The table lists the gap between filled and empty levels and maximum atomic spin moment of 15 point defects in crystals that contain oxygen, all calculated with HLE17 in VASP 6.6.1. All crystals entered the calculations in structures previously relaxed with r2SCAN.

<table>
<tr><th>crystal</th><th>crystal structure</th><th>defect</th><th>gap between filled and empty levels (eV)</th><th>max. spin moment of an atom (μB)</th></tr>
<tr><td>ScNbO4</td><td>P2/c</td><td>Sn-doped, cell of 48 atoms</td><td>0.000</td><td>0.29</td></tr>
<tr><td>CdSiSnO5</td><td>C2/c</td><td>Ga-doped, cell of 32 atoms</td><td>0.210</td><td>0.25</td></tr>
<tr><td>SrO2</td><td>Cmcm</td><td>K-doped, cell of 36 atoms</td><td>0.000</td><td>0.22</td></tr>
<tr><td>YCuO2</td><td>R-3m</td><td>Co-doped, cell of 28 atoms</td><td>2.252</td><td>1.97</td></tr>
<tr><td>Ni2SiO4</td><td>spinel</td><td>3.12% C</td><td>1.271</td><td>1.60</td></tr>
<tr><td>Zn2GaNO2</td><td>Cmc2_1</td><td>Pb-doped, cell of 36 atoms</td><td>0.000</td><td>0.21</td></tr>
<tr><td>Ca2SnO4</td><td>Pbam</td><td>C-doped, cell of 56 atoms</td><td>2.492</td><td>0.93</td></tr>
<tr><td>LaTaO4</td><td>Cmc2_1</td><td>Ba-doped, cell of 24 atoms</td><td>0.656</td><td>0.52</td></tr>
<tr><td>Ag3SeNO3</td><td>R3c</td><td>P-doped, cell of 32 atoms</td><td>0.000</td><td>0.38</td></tr>
<tr><td>Ta2O5</td><td>Cmmm</td><td>Cr-doped, cell of 28 atoms</td><td>0.553</td><td>1.60</td></tr>
<tr><td>PtO2</td><td>Pnnm</td><td>Pt vacancy, cell of 23 atoms</td><td>0.000</td><td>0.43</td></tr>
<tr><td>MgTiO3</td><td>R3c</td><td>In-doped, cell of 40 atoms</td><td>0.000</td><td>0.16</td></tr>
<tr><td>CaWO4</td><td>I4_1/a</td><td>25% Bi</td><td>0.000</td><td>0.48</td></tr>
<tr><td>AlCuO2</td><td>P6_3/mmc</td><td>Pt-doped, cell of 32 atoms</td><td>0.000</td><td>0.33</td></tr>
<tr><td>Sr2NbAlO6</td><td>Fm-3m</td><td>Ge-doped, cell of 40 atoms</td><td>0.000</td><td>0.24</td></tr>
</table>

Crystals with a larger gap between filled and empty levels mostly have a larger maximum atomic spin moment as well. An exception appears between Ga-doped CdSiSnO5 (gap between filled and empty levels 0.210 eV, maximum atomic spin moment 0.25 μB) and CaWO4 with 25% Bi (gap between filled and empty levels 0.000 eV, maximum atomic spin moment 0.48 μB). The gap between filled and empty levels is larger for Ga-doped CdSiSnO5, but its maximum atomic spin moment is smaller. The maximum atomic spin moment is largest for Co-doped YCuO2 at 1.97 μB and smallest for In-doped MgTiO3 at 0.16 μB.